Density and lattice parameter a in a set of crystals with the rock-salt structure

The density and lattice parameter a shown here for 6 crystals with the rock-salt structure were obtained by calculation, with PBE as the method and VASP 6.6.1 as the program. The mean atomic mass in the table is taken from the formula rather than from the calculations.

```
crystal	density (g/cm³)	mean atomic mass (u)	a (Å)
RbTl	4.2	144.92	7.684
YPt	9.8	141.99	5.767
CdI	5.6	119.66	6.556
IrP	12.4	111.60	4.933
BePt	13.3	102.05	4.673
HfB	11.1	94.65	4.836
```

Of all the crystals listed, BePt has the highest density (13.3 g/cm³) and RbTl the lowest (4.2 g/cm³). There is an inverse tendency here: a higher density usually comes with a smaller lattice parameter a. The tendency does not always hold. For IrP the density is 12.4 g/cm³, for HfB it is 11.1 g/cm³. The lattice parameter a of IrP is 4.933 Å, which is larger than the 4.836 Å of HfB.

PBE usually gives volumes slightly larger than measured, and so densities that are slightly too low.